We consider here 10 point defects in crystals that contain oxygen, whose maximum atomic spin moment, maximum shift of a host atom and gap between filled and empty levels were computed with LDA in VASP 6.6.1 and are listed in the table that follows.

```
crystal  crystal structure                                      defect  max. spin moment of an atom (μB)  max. shift of a host atom (Å)  gap between filled and empty levels (eV)
LiNbO3                 R3c            F interstitial, cell of 41 atoms                               0.3                           0.81                                     0.439
GeO2                P3_221                Ge vacancy, cell of 26 atoms                               0.8                           0.66                                     0.106
Al2O3                  R-3  Al vacancy (site 2 of 3), cell of 39 atoms                               0.3                           0.34                                     0.000
MgZnO2               P-4m2                Zn vacancy, cell of 31 atoms                               0.2                           0.24                                     0.000
Li3ClO               Pm-3m                Cl vacancy, cell of 39 atoms                               0.0                           0.01                                     0.000
Ga2O3                 R-3c                Ga vacancy, cell of 39 atoms                               0.3                           0.23                                     0.000
KLiMnO2               C2/m                Li vacancy, cell of 29 atoms                               4.0                           0.44                                     0.000
GePbO4              Pmn2_1                Pb vacancy, cell of 23 atoms                               0.6                           0.44                                     0.000
CrClO                    –         Cr vacancy, sheet, cell of 23 atoms                               2.5                           0.25                                     0.000
Cd2SnO4             spinel                Sn vacancy, cell of 27 atoms                               0.6                           0.26                                     0.000
```

There is a general tendency for the maximum shift of a host atom to be larger in those crystals whose gap between filled and empty levels is larger. No crystal in the table exceeds the F interstitial in LiNbO3 in maximum shift of a host atom (0.81 Å), and none falls below the Cl vacancy in Li3ClO (0.01 Å).